Listed below are 16 antimony vacancies together with their defect formation energy, outward shift of the neighbours and maximum shift of a host atom. Each value comes from a calculation with PET-OMAD-S in UPET 0.3.1.

| crystal | crystal structure | defect | defect formation energy (eV) | mean outward shift of neighbours (Å) | max. shift of a host atom (Å) |
|---|---|---|---|---|---|
| LiSbSe2 | R-3m | Sb vacancy, cell of 27 atoms | 1.699 | 0.19 | 0.2 |
| YPtSb | half-Heusler | Sb vacancy, cell of 23 atoms | 3.899 | 0.11 | 0.1 |
| RuSb2 | Pnnm | Sb vacancy, cell of 23 atoms | 3.235 | 0.06 | 0.3 |
| Sb4Te3Se3 | Cm | Sb vacancy (site 3 of 4), cell of 29 atoms | 1.310 | -0.04 | 0.2 |
| BiSbTeSe2 | – | Sb vacancy, sheet, cell of 19 atoms | 2.323 | -0.06 | 0.3 |
| Sb | R-3m | Sb vacancy, cell of 31 atoms | 1.271 | -0.06 | 0.2 |
| Au5Sb | R32 | Sb vacancy, cell of 23 atoms | 0.675 | -0.09 | 0.1 |
| Al5GaSb2As4 | Cm | Sb vacancy (next to 3 Al and 1 Ga), cell of 23 atoms | 2.881 | -0.12 | 0.8 |
| Sb2TeSe2 | – | Sb vacancy (next to 3 Se and 3 Te), sheet, cell of 34 atoms | 1.493 | -0.13 | 0.3 |
| CsSb2Se4 | P-1 | Sb vacancy (5-fold site), cell of 27 atoms | 1.729 | -0.19 | 1.0 |
| Ge2Sb4Te5Se3 | – | Sb vacancy (site 2 of 4), sheet, cell of 27 atoms | 0.607 | -0.21 | 0.5 |
| AlSb | – | Sb vacancy, sheet, cell of 35 atoms | 0.196 | -0.23 | 0.3 |
| La2Au3Sb | Pmm2 | Sb vacancy, +1% biaxial strain in the (001) plane, cell of 23 atoms | 1.785 | -0.24 | 0.3 |
| Ga3InSb4 | P-43m | Sb vacancy, cell of 31 atoms | 2.306 | -0.30 | 1.2 |
| Ga2SbP | R3m | Sb vacancy (site 1 of 2), cell of 31 atoms | 2.171 | -0.39 | 1.0 |
| Sb4Te5Se | – | Sb vacancy (next to 2 Se and 4 Te), sheet, cell of 19 atoms | 1.282 | -0.49 | 2.6 |

The largest outward shift of the neighbours in the table belongs to the Sb vacancy in LiSbSe2 (0.19 Å), and the smallest belongs to the Sb vacancy in Sb4Te5Se (-0.49 Å). In most cases, a larger maximum shift of a host atom goes together with a smaller outward shift of the neighbours. One exception: the Sb vacancy in RuSb2 has a larger maximum shift of a host atom than the Sb vacancy in Au5Sb (0.3 Å against 0.1 Å), while the outward shift of the neighbours of the Sb vacancy in RuSb2 is larger (0.06 Å against -0.09 Å). Defect energies are for neutral defects, with atoms exchanged with the pure elements.